Maximum atomic spin moment and gap between filled and empty levels: results for point defects in crystals that contain fluorine

This table holds maximum atomic spin moment and gap between filled and empty levels for 6 point defects in crystals that contain fluorine. The calculations used revPBE as implemented in SIESTA 5.4.2. All crystal structures had been relaxed with PBEsol before these calculations.

| crystal | crystal structure | defect | max. spin moment of an atom (μB) | gap between filled and empty levels (eV) |
|---|---|---|---|---|
| MgF2 | Pa-3 | S-doped, cell of 24 atoms | 0.70 | 1.3 |
| CsNiF3 | P6_3/mmc | Cs vacancy, cell of 29 atoms | 1.74 | 0.0 |
| CsBrF4 | Immm | Se-doped, cell of 24 atoms | 0.63 | 1.0 |
| Li6MgF8 | Fm-3m | Li vacancy, cell of 29 atoms | 0.13 | 0.0 |
| MnNiF4 | Cmmm | F vacancy (next to 1 Mn and 2 Ni), cell of 23 atoms | 4.58 | 0.5 |
| KMgF3 | cubic perovskite | Sb-doped, cell of 35 atoms | 0.60 | 0.7 |

Knowing the maximum atomic spin moment of a crystal here does not tell much about its gap between filled and empty levels.